Results for crystals that contain thallium: formation energy, density and volume per atom

For 12 crystals that contain thallium, the formation energy, density and volume per atom were calculated with PET-MAD-S 1.6 using UPET. The results are tabulated below.

| crystal | formation energy (eV/atom) | density (g/cm³) | volume per atom (Å³) |
|---|---|---|---|
| InTlTe2 (I4/mcm) | −0.51 | 7.00 | 34.072 |
| Tl2CdGeTe4 (I-42m) | −0.37 | 6.98 | 32.827 |
| Tl3AsSe3 (R3m) | −0.39 | 7.20 | 30.475 |
| VTl3Se4 (I-43m) | −0.67 | 6.76 | 30.096 |
| Na2AlTlCl6 (P4/mmm) | −1.40 | 2.71 | 30.063 |
| InTlSe2 (I4/mcm) | −0.68 | 6.86 | 28.879 |
| InTl (R-3m) | 0.01 | 9.39 | 28.213 |
| LiTlGe (P6_3mc) | −0.07 | 7.07 | 22.235 |
| Lu3TlC (Pm-3m) | −0.65 | 11.52 | 21.364 |
| CsHfTlF6 (P3m1) | −3.46 | 6.32 | 18.382 |
| ScTlF4 (P4/mmm) | −3.49 | 5.06 | 17.807 |
| TaTlF8 (Amm2) | −2.85 | 6.62 | 13.478 |

The formation energy was highest for InTl (0.01 eV/atom) and lowest for ScTlF4 (−3.49 eV/atom). The table showed a tendency for the formation energy to be higher in crystals whose density was higher. Lu3TlC and Tl2CdGeTe4 were one exception. Although Lu3TlC had the higher density (11.52 g/cm³, against 6.98 g/cm³ for Tl2CdGeTe4), its formation energy of −0.65 eV/atom was lower than the −0.37 eV/atom of Tl2CdGeTe4. For CsHfTlF6 and Na2AlTlCl6 the tendency did not hold either. The density was 6.32 g/cm³ for CsHfTlF6 and 2.71 g/cm³ for Na2AlTlCl6, so the density of CsHfTlF6 was higher. The formation energy was −3.46 eV/atom for CsHfTlF6 and −1.40 eV/atom for Na2AlTlCl6, so the formation energy of CsHfTlF6 was lower. The mean formation energy was −3.27 eV/atom among the 3 crystals that contain fluorine and −0.53 eV/atom among the rest.